For 13 crystals with the zinc-blende structure, band gap and mean nearest-neighbour distance were computed with WC, using GPAW, and are collected below. Mean atomic mass comes from the chemical formula, not from the calculations.

```
crystal  band gap (eV)  mean atomic mass (u)  mean nearest-neighbour distance (Å)
InN               0.00                  64.4                               2.1569
VN                0.00                  32.5                               1.9047
CdO               0.00                  64.2                               2.1867
InAs              0.00                  94.9                               2.6332
TaGe              0.00                 126.8                               2.5086
ZnO               0.60                  40.7                               1.9692
CdTe              0.65                 120.0                               2.8023
SnC               0.77                  65.4                               2.1777
BAs               1.10                  42.9                               2.0687
CuI               1.12                  95.2                               2.5880
AlSb              1.14                  74.4                               2.6631
GaN               1.56                  41.9                               1.9731
AlN               3.21                  20.5                               1.8987
```

CdTe has the largest mean nearest-neighbour distance of the set, 2.8023 Å, while the smallest mean nearest-neighbour distance is that of AlN, 1.8987 Å. Set side by side, mean atomic mass and mean nearest-neighbour distance mostly move in the same direction, a higher mean atomic mass going with a larger mean nearest-neighbour distance. An exception is TaGe against AlSb. Its mean atomic mass is higher (126.8 u against 74.4 u), yet its mean nearest-neighbour distance is smaller (2.5086 Å against 2.6631 Å). Each step down the group increases the mean nearest-neighbour distance, as the series AlN 1.8987 Å, GaN 1.9731 Å, InN 2.1569 Å shows.